## Crystals that contain indium: calculated density and volume per atom

For 12 crystals that contain indium, the table reports density and volume per atom as obtained from calculations with PBEsol. These calculations were carried out in VASP. The column of mean atomic masses is derived from the formulas, not from the calculations.

| crystal | mean atomic mass (u) | density (g/cm³) | volume per atom (Å³) |
|---|---|---|---|
| Sc3AlInN5 (Imm2) | 34.7 | 5.3 | 10.956 |
| SrTiIn2O6 (R32) | 46.1 | 5.8 | 13.224 |
| AlGaIn2AsN3 (Amm2) | 55.4 | 5.8 | 15.851 |
| Zn2Al3In (Fmm2) | 54.4 | 5.2 | 17.463 |
| In2CdAg5 (I4/mmm) | 110.2 | 10.0 | 18.224 |
| In4Ag (P-6m2) | 113.4 | 8.0 | 23.523 |
| Ga3In3As4P2 (Cm) | 76.3 | 5.2 | 24.495 |
| AlIn3As2P2 (C2) | 72.9 | 4.8 | 25.318 |
| InSb (Pmmn) | 118.3 | 7.3 | 26.823 |
| In5Cl9 (R-3c) | 63.8 | 3.9 | 26.877 |
| In5As3P2 (C2) | 86.1 | 5.3 | 27.108 |
| Ga2In5Sb7 (R3m) | 111.8 | 5.6 | 32.928 |

The volume per atom ranges from 10.956 Å³ for Sc3AlInN5 to 32.928 Å³ for Ga2In5Sb7. The data show a tendency for the mean atomic mass and the volume per atom to move together. A crystal with a higher mean atomic mass mostly has a larger volume per atom. One exception concerns In2CdAg5 and In5Cl9. Of the two, In2CdAg5 has the higher mean atomic mass, at 110.2 u compared with 63.8 u. Its volume per atom of 18.224 Å³ is nevertheless smaller than the 26.877 Å³ found for In5Cl9.